## Crystals of space group P3m1 and their density and lattice thermal conductivity at 300 K

Below you'll find the density and lattice thermal conductivity at 300 K of 7 crystals of space group P3m1. Everything was calculated in UPET 0.3.1 at the PET-OMat-S level. The mean atomic mass follows directly from the chemical formula, so no calculation was needed for it.

| crystal | density (g/cm³) | lattice thermal conductivity at 300 K (W/(m K)) | mean atomic mass (u) |
|---|---|---|---|
| Al2InP3 | 3.2 | 31.08 | 43.62 |
| GaIn3P4 | 4.5 | 34.16 | 67.26 |
| TiSi2C3 | 3.4 | 102.59 | 23.34 |
| Al2InSb3 | 4.6 | 12.01 | 89.01 |
| Al2InN3 | 4.7 | 70.36 | 35.13 |
| AlGa7N8 | 5.6 | 107.89 | 39.19 |
| Al2InAs3 | 4.3 | 19.56 | 65.59 |

Crystals with a higher lattice thermal conductivity at 300 K mostly have a lower mean atomic mass. It doesn't hold for GaIn3P4 compared with Al2InP3. Its lattice thermal conductivity at 300 K is higher (34.16 W/(m K) against 31.08 W/(m K)), yet its mean atomic mass, at 67.26 u, is higher than that of Al2InP3, at 43.62 u.